Crystals that contain sulfur: calculated birefringence and longitudinal speed of sound

Using r2SCAN in the unnamed code, we computed the birefringence and longitudinal speed of sound of 8 crystals that contain sulfur. The table summarizes what came out.

| crystal | structure | birefringence, extraordinary less ordinary index | longitudinal speed of sound (km/s) |
|---|---|---|---|
| InPS4 | I-4 | 0.058 | 3.61 |
| ZnS | wurtzite | 0.024 | 5.51 |
| K2NaSbS4 | I-42m | 0.020 | 3.32 |
| ZnS | P6_3mc | 0.006 | 5.52 |
| Sr4Te3S | Pm-3m | 0.000 | 3.96 |
| SnS2 | Fd-3m | 0.000 | 4.45 |
| BaS | rock salt | 0.000 | 4.32 |
| HfSO | P2_13 | 0.000 | 5.38 |

The birefringence and the longitudinal speed of sound of these crystals do not follow each other in any clear way.